In this experiment 13 crystals of space group P6_3/mmc were calculated with r2SCAN in VASP, and their density of states near the Fermi level, net spin moment per atom and degree of spin polarisation near the Fermi level are set out below. The structures used here come from an earlier relaxation carried out with PBEsol. The mean atomic mass is not a calculated result. It follows directly from the chemical formula.

| crystal | mean atomic mass (u) | DOS within 0.2 eV of the Fermi level (states/eV per atom) | net moment per atom (μB) | degree of spin polarisation (%) |
|---|---|---|---|---|
| YTiO3 | 37 | 0.441 | 0.05 | 55.40 |
| InNi3 | 73 | 0.845 | 0.20 | 62.35 |
| NaNiO2 | 28 | 0.409 | 0.25 | 100.00 |
| Zr2CrN | 62 | 0.494 | 0.55 | 8.06 |
| MnSbO3 | 45 | 0.095 | 0.80 | 96.90 |
| MnNi2Sb | 74 | 0.379 | 1.09 | 16.60 |
| MnFeSi | 46 | 0.933 | 1.40 | 48.31 |
| Co3Ru | 69 | 1.168 | 1.40 | 16.07 |
| MnFeGe | 61 | 1.153 | 1.56 | 53.77 |
| MnFeSn | 76 | 1.078 | 1.89 | 75.21 |
| Mn3Sn | 71 | 0.911 | 2.08 | 20.34 |
| EuPdSb | 127 | 1.705 | 2.18 | 80.89 |
| Mn2Sn | 76 | 0.482 | 2.19 | 36.02 |

The degree of spin polarisation near the Fermi level ranges from 8.06 % for Zr2CrN to 100.00 % for NaNiO2. Ordering the crystals by mean atomic mass does not bring the degree of spin polarisation near the Fermi level into any recognisable order. Each step down the group gives a higher value of degree of spin polarisation near the Fermi level: MnFeSi 48.31 %, MnFeGe 53.77 %, MnFeSn 75.21 %.